**Germanium-doped crystals: substitution energy, distance to the site's neighbours and maximum atomic spin moment**

For 6 germanium-doped crystals, the substitution energy, distance to the site's neighbours and maximum atomic spin moment below were computed with r2SCAN using the unnamed code.

```
crystal   crystal structure                      defect  substitution energy (eV)  mean distance to neighbours (Å)  max. spin moment of an atom (μB)
BiPO5                    Cc  Ge-doped, cell of 42 atoms                      1.75                            2.295                             0.124
Al4Bi2O9               Pbam  Ge-doped, cell of 30 atoms                      0.54                            1.941                             0.174
MgSiP2                I-42d  Ge-doped, cell of 40 atoms                      2.03                            2.362                             0.251
MoBi6O12                R-3  Ge-doped, cell of 57 atoms                     −0.16                            2.442                             0.495
Al2CuO4              spinel  Ge-doped, cell of 28 atoms                      3.40                            1.906                             0.594
Ta2O5                  C2/c  Ge-doped, cell of 28 atoms                      7.31                            1.905                             0.715
```

Broadly, distance to the site's neighbours and substitution energy run opposite, so a larger distance to the site's neighbours usually means a lower substitution energy. Compare Ge-doped MgSiP2 and Ge-doped Al4Bi2O9: the distance to the site's neighbours is 2.362 Å against 1.941 Å, so larger for Ge-doped MgSiP2, but the substitution energy of Ge-doped MgSiP2, 2.03 eV, is higher than the 0.54 eV of Ge-doped Al4Bi2O9. Ge-doped MoBi6O12 has the largest distance to the site's neighbours in the table, 2.442 Å, and Ge-doped Ta2O5 the smallest, 1.905 Å.